### Vanadium-doped crystals: distance to the site's neighbours and density of states near the Fermi level

The table lists distance to the site's neighbours and density of states near the Fermi level for 8 vanadium-doped crystals, calculated with r2SCAN in the unnamed plane-wave code.

```
crystal   crystal structure                            defect  mean distance to neighbours (Å)  DOS within 0.4 eV of the Fermi level (states/eV per atom)
NbRu3            Cu3Au type         V-doped, cell of 32 atoms                            2.671                                                       1.04
TiTaC2                 R-3m         V-doped, cell of 32 atoms                            2.169                                                       0.30
TiW7                   P2/m         V-doped, cell of 32 atoms                            2.717                                                       0.44
Ti                      hcp         V-doped, cell of 36 atoms                            2.870                                                       1.10
TaMo3Se8                  –  V-doped, sheet, cell of 36 atoms                            2.484                                                       0.41
Sc4InN3            P6_3/mmc         V-doped, cell of 48 atoms                            2.041                                                       0.27
Cr23C6                Fm-3m         V-doped, cell of 29 atoms                            2.558                                                       0.79
WN                  WC type         V-doped, cell of 36 atoms                            2.162                                                       0.50
```

V-doped Ti has the highest density of states near the Fermi level (1.10 states/eV per atom), V-doped Sc4InN3 the lowest density of states near the Fermi level (0.27 states/eV per atom). Where the density of states near the Fermi level is higher, the distance to the site's neighbours is mostly larger as well. V-doped Cr23C6 is an exception: its density of states near the Fermi level is higher than that of V-doped TiW7 (0.79 states/eV per atom against 0.44 states/eV per atom), yet its distance to the site's neighbours is smaller (2.558 Å against 2.717 Å). Another exception: V-doped WN exceeds V-doped TaMo3Se8 in density of states near the Fermi level (0.50 states/eV per atom against 0.41 states/eV per atom), while its distance to the site's neighbours of 2.162 Å is smaller than the 2.484 Å of V-doped TaMo3Se8.